Computed densities of states near the Fermi level for crystals of three elements

The table lists the densities of states near the Fermi level of 9 crystals of three elements, calculated with PBEsol in SIESTA. Before these calculations, we relax all crystal structures with r2SCAN. The formula alone fixes the mean atomic mass, so this column is not a calculated result.

| crystal | mean atomic mass (u) | DOS within 0.2 eV of the Fermi level (states/eV per atom) |
|---|---|---|
| Cu3AsS4 (P-43m) | 49 | 0.288 |
| TaNb4N5 (Amm2) | 62 | 0.110 |
| TaNb3N4 (R-3m) | 64 | 0.457 |
| NiCu2Sn (P-6m2) | 76 | 0.613 |
| HfZn3Ga3 (R-3m) | 83 | 0.265 |
| Nb2CuRu (P4/mmm) | 88 | 0.817 |
| AlGa2Sb3 (C2/m) | 89 | 0.352 |
| Ru4SbP (P4mm) | 93 | 0.961 |
| W2SiGe (Cmmm) | 117 | 0.665 |

Crystals with a higher mean atomic mass mostly have a higher density of states near the Fermi level as well. Counter to this tendency, the density of states near the Fermi level of HfZn3Ga3 (0.265 states/eV per atom) is lower than that of TaNb3N4 (0.457 states/eV per atom), even though the mean atomic mass of HfZn3Ga3 is higher (83 u vs 64 u). Ru4SbP has the highest density of states near the Fermi level in the table, at 0.961 states/eV per atom, and TaNb4N5 the lowest, at 0.110 states/eV per atom.